We compute the band gap, electron affinity and ionisation energy of 11 films with (10-10) faces with PBE+D3(BJ), using GPAW 26.7.0, and collect the results in the table. A relaxation with PBEsol precedes these calculations and fixes the structures.

| crystal | crystal structure | film | band gap (eV) | electron affinity (eV) | ionisation energy (eV) |
|---|---|---|---|---|---|
| LiGaS2(10-10) | P-3m1 | 15.3 Å | 1.459 | 4.8 | 6.245 |
| MgSe(10-10) | wurtzite | 18.3 Å | 2.617 | 3.6 | 6.204 |
| ZnO(10-10) | wurtzite | 11.2 Å | 0.913 | 4.9 | 5.778 |
| CdSe(10-10) | – | 15 Å, Se at the surface | 1.109 | 4.6 | 5.673 |
| BP(10-10) | wurtzite | 5.5 Å | 0.914 | 4.5 | 5.431 |
| MgO(10-10) | – | 14 Å, Mg at the surface | 2.940 | 2.5 | 5.419 |
| GaP(10-10) | wurtzite | 10.0 Å | 1.488 | 3.7 | 5.193 |
| ZnTe(10-10) | – | 7 Å, Te at the surface | 1.831 | 3.3 | 5.152 |
| HgTe(10-10) | P3_121 | 6.5 Å | 0.505 | 4.3 | 4.782 |
| Li2HCl(10-10) | R-3m | 6.7 Å | 3.162 | 1.3 | 4.482 |
| Sr2MgH6(10-10) | P-3m1 | 18.7 Å | 1.663 | 1.2 | 2.859 |

Where the electron affinity is larger, the band gap is usually smaller. One exception involves LiGaS2(10-10) and HgTe(10-10). The electron affinity of LiGaS2(10-10) is larger (4.8 eV against 4.3 eV), but its band gap is larger (1.459 eV against 0.505 eV). For the 3 crystals that contain magnesium, the mean band gap is 2.407 eV, while the remaining crystals average 1.423 eV. The table places Li2HCl(10-10) at the top in band gap, with 3.162 eV, and HgTe(10-10) at the bottom, with 0.505 eV.